Calculated with MACE-MPA-0+D3(BJ) in MACE 0.3.16: elastic constant C44 and mean nearest-neighbour distance of 14 crystals that contain selenium.

| crystal | structure | C44 (GPa) | mean nearest-neighbour distance (Å) |
|---|---|---|---|
| P2Te2Se | R-3m | 20.28 | 2.690 |
| BeCdSeS | P3m1 | 18.94 | 2.238 |
| MgZn3CdSe5 | R3m | 14.70 | 2.490 |
| Al3Ga5Se8 | P3m1 | 13.02 | 2.449 |
| Al4In4Te2Se3S3 | P3m1 | 11.75 | 2.558 |
| Ga2SeS | P3m1 | 11.48 | 2.404 |
| Mg2Hg4Te3Se3 | P3m1 | 10.85 | 2.692 |
| GaTlTeSe | R3m | 10.73 | 2.656 |
| ZrHf2Se5S | P3m1 | 10.55 | 2.645 |
| Hf2SeS3 | P3m1 | 8.60 | 2.555 |
| GeSn2Se6 | P-31m | 7.16 | 2.626 |
| GeSeS | P3m1 | 6.93 | 2.467 |
| GaIn3Te2SeS | P3m1 | 6.39 | 2.662 |
| Be3Cd3Se5S | P3m1 | 1.72 | 2.322 |

Across these crystals, mean nearest-neighbour distance does not follow elastic constant C44 in any clear way. The elastic constant C44 ranges from 1.72 GPa for Be3Cd3Se5S to 20.28 GPa for P2Te2Se.